The table below lists distance to the site's neighbours and change in volume per atom for 11 point defects in crystals that contain gallium, calculated with r2SCAN+rVV10 in the unnamed code.

\begin{tabular}{lrrrr}
\hline
crystal & crystal structure & defect & mean distance to neighbours (Å) & change in volume (\%) \\
\hline
LaGaO3 & R-3c & Al-doped, cell of 40 atoms & 1.9105 & -0.919 \\
GaCuHg2Se4 & I-4 & Zn-doped, cell of 40 atoms & 2.4353 & -0.295 \\
AlGaPN & P3m1 & 12.5\% O, +0.8\% biaxial strain in the (0001) plane & 2.1526 & -0.052 \\
Ga2In2Se3S & P3m1 & Cd-doped, cell of 32 atoms & 2.6477 & 0.350 \\
GaCuHg2S4 & I-4 & In-doped, cell of 32 atoms & 2.5142 & 1.001 \\
Ti3Ga & P6\_3/mmc & In-doped, cell of 24 atoms & 2.8847 & 1.878 \\
Al4Ga2P3N3 & P3m1 & Te-doped, cell of 48 atoms & 2.5480 & 1.896 \\
Ga4GeO8 & C2/m & Se-doped, cell of 39 atoms & 2.3952 & 2.000 \\
GaAlN2 & P3m1 & Si-doped, cell of 48 atoms & 2.2039 & 3.357 \\
GaTlSeS & P-6m2 & 25\% Pb & 2.7549 & 5.335 \\
Al5GaAs3N3 & P3m1 & 20\% Hg & 2.2334 & 6.145 \\
\hline
\end{tabular}

Across these crystals, the change in volume per atom does not follow the distance to the site's neighbours in any obvious way. In-doped Ti3Ga has the largest distance to the site's neighbours here, at 2.8847 Å, and Al-doped LaGaO3 the smallest, at 1.9105 Å. The 3 crystals that contain sulfur have a mean distance to the site's neighbours of 2.6389 Å, the others one of 2.3455 Å.